## Band gaps for a set of crystals that contain lead

The table lists the band gaps of 16 crystals that contain lead, calculated with revPBE in GPAW. All structures had been relaxed with PBEsol prior to these calculations. The mean atomic mass column is obtained from composition alone, not from the calculations.

<table>
<tr><th>crystal</th><th>band gap (eV)</th><th>mean atomic mass (u)</th></tr>
<tr><td>TiRuPb2O6 (P4/mmm)</td><td>0.00</td><td>66</td></tr>
<tr><td>SrSn2PbO6 (I-42m)</td><td>1.65</td><td>63</td></tr>
<tr><td>HgPbS2 (R-3m)</td><td>0.16</td><td>118</td></tr>
<tr><td>GePbCO (R3m)</td><td>0.00</td><td>77</td></tr>
<tr><td>SiPbC2 (P3m1)</td><td>0.78</td><td>65</td></tr>
<tr><td>Pb3SeS2 (P-3m1)</td><td>0.36</td><td>127</td></tr>
<tr><td>ZrTiPb2O6 (Fm-3m)</td><td>2.39</td><td>65</td></tr>
<tr><td>Ge5SnPb6 (P3m1)</td><td>0.00</td><td>144</td></tr>
<tr><td>LiCuPbN2 (P-4m2)</td><td>0.00</td><td>61</td></tr>
<tr><td>Pb2SeSO6 (Pm)</td><td>3.02</td><td>62</td></tr>
<tr><td>RbLaPb2O6 (P4/mmm)</td><td>0.00</td><td>73</td></tr>
<tr><td>PbClF (P4/nmm)</td><td>3.54</td><td>87</td></tr>
<tr><td>PbS (rock salt)</td><td>0.32</td><td>120</td></tr>
<tr><td>HfPbO3 (P4mm)</td><td>2.26</td><td>87</td></tr>
<tr><td>PbF2 (Pnma)</td><td>4.36</td><td>82</td></tr>
<tr><td>TiPbSO2 (Pmm2)</td><td>0.64</td><td>64</td></tr>
</table>

No correlation between mean atomic mass and band gap can be identified from these values. For ZrTiPb2O6 and TiPbSO2, mean atomic mass agrees closely (65 u against 64 u), but band gap does not (2.39 eV against 0.64 eV).

Whether each of these crystals can be made is not addressed by calculations of this kind, and some exist only in computation.